I calculated the minimum direct gaps of 7 crystals of space group Cm with r2SCAN+D3(BJ), using the unnamed plane-wave code, and the values are collected below. The geometries used here had been relaxed with PBEsol in advance. The mean atomic mass requires no calculation beyond the formula itself.

```json
[
  {"crystal": "HfTi3S8", "minimum direct gap (eV)": 0.90, "mean atomic mass (u)": 48},
  {"crystal": "MgZnCdO3", "minimum direct gap (eV)": 1.33, "mean atomic mass (u)": 42},
  {"crystal": "HfTi3O8", "minimum direct gap (eV)": 3.03, "mean atomic mass (u)": 38},
  {"crystal": "GaIn3P4", "minimum direct gap (eV)": 1.16, "mean atomic mass (u)": 67},
  {"crystal": "GaInN2", "minimum direct gap (eV)": 0.83, "mean atomic mass (u)": 53},
  {"crystal": "Sc2AlGaSiO8", "minimum direct gap (eV)": 4.36, "mean atomic mass (u)": 26},
  {"crystal": "GaIn3N4", "minimum direct gap (eV)": 0.22, "mean atomic mass (u)": 59}
]
```

The mean atomic mass and the minimum direct gap tend to run against each other: a higher mean atomic mass mostly comes with a smaller minimum direct gap. This does not hold for GaIn3P4 and GaInN2. With 67 u against 53 u, GaIn3P4 has the higher mean atomic mass, yet its minimum direct gap is larger: 1.16 eV against 0.83 eV. Taking the 3 crystals that contain oxygen separately, I get a mean minimum direct gap of 2.91 eV. The other crystals average 0.78 eV.